The table holds 7 crystals that contain boron. It lists their formation energy, elastic constant C33 and band gap. The unnamed code was used to compute these with rVV10.

```
crystal	structure	formation energy (eV/atom)	C33 (GPa)	band gap (eV)
BN	R3m	-1.324	36.7	4.082
B6AsN5	R32	-0.685	31.6	1.534
BP	P6_3/mmc	-0.073	28.5	0.659
B6PN5	R32	-0.854	32.7	1.816
BN	P-6m2	-1.324	36.5	4.292
GaBP2	P-6m2	0.431	22.1	0.212
InBPN	P-6m2	0.373	22.3	0.483
```

- The elastic constant C33 ranges from 22.1 GPa to 36.7 GPa. The low end is GaBP2. The high end is BN (R3m).
- Crystals with a higher formation energy mostly have a lower elastic constant C33. This is a tendency, not a strict rule.
- Among the crystals here, 4 contain phosphorus. For these, the elastic constant C33 averages 26.4 GPa. For all others it averages 34.9 GPa.